This file covers 8 crystals of three elements. Their minimum direct gap, formation energy and mean nearest-neighbour distance are results of calculations with PBEsol in VASP 6.6.1, not measured values. The mean atomic mass is determined by the formula and is therefore independent of the method used.

| crystal | structure | minimum direct gap (eV) | mean atomic mass (u) | formation energy (eV/atom) | mean nearest-neighbour distance (Å) |
|---|---|---|---|---|---|
| AlSbO4 | P3_221 | 2.666 | 35.46 | −1.931 | 1.78 |
| Sb2TeS2 | I4_1md | 1.096 | 87.05 | −0.046 | 2.59 |
| Cs2NaBr3 | P-3m1 | 3.984 | 88.09 | −1.787 | 3.33 |
| Pb3TeSe2 | P2_1/m | 0.347 | 151.19 | −0.479 | 3.08 |
| ZrSi2C3 | I-4m2 | 0.210 | 30.57 | −0.009 | 1.95 |
| Sc3InO6 | R-3 | 3.942 | 34.57 | −3.121 | 2.07 |
| Ce3ZrO8 | C2/m | 2.027 | 53.30 | −3.521 | 2.25 |
| Mg3SeS2 | Immm | 2.242 | 36.00 | −1.405 | 2.59 |

ZrSi2C3 shows the highest formation energy in the set, −0.009 eV/atom, while Ce3ZrO8 shows the lowest, −3.521 eV/atom. In general, a higher formation energy is accompanied by a smaller minimum direct gap, with some exceptions. Cs2NaBr3 and Ce3ZrO8 run against the tendency: with a formation energy of −1.787 eV/atom against −3.521 eV/atom, Cs2NaBr3 has the higher formation energy, whereas its minimum direct gap, 3.984 eV against 2.027 eV, is larger. The 3 crystals that contain oxygen have a mean formation energy of −2.858 eV/atom, compared with −0.745 eV/atom for the others.